For 8 crystals that contain indium we calculated the maximum zone-centre phonon frequency without LO shift, elastic constant C12, elastic constant C13 and Debye temperature with PET-OMAD-S, using UPET 0.3.1, and the results are collected in the table below.

```
crystal	structure	max. phonon at Γ, no LO shift (cm⁻¹)	C12 (GPa)	C13 (GPa)	elastic Debye temperature (K)
In2O3	R-3c	584.4	142.21	110.8	421
AlGa3In2N6	P3m1	741.2	110.03	93.3	508
YSc4In2N7	R3m	628.5	107.63	95.2	635
Ga2In5N7	R3m	652.5	97.02	84.5	400
Al2InSbN2	I-4m2	582.8	81.39	93.4	317
Al5In2P7	R3m	454.4	52.44	43.5	406
Al2InSbP2	P3m1	408.2	48.04	39.1	299
AlIn4Sb4As	R-3m	178.4	33.46	49.4	189
```

Of all the crystals listed, YSc4In2N7 has the highest Debye temperature (635 K) and AlIn4Sb4As the lowest (189 K). The Debye temperature and the elastic constant C12 broadly rise together: a higher Debye temperature usually comes with a higher elastic constant C12. A counterexample is YSc4In2N7, whose Debye temperature (635 K) is higher than that of In2O3 (421 K) but whose elastic constant C12 (107.63 GPa) is lower than the value for In2O3 (142.21 GPa). The 3 crystals that contain antimony have a mean Debye temperature of 268 K, compared with 474 K for the others.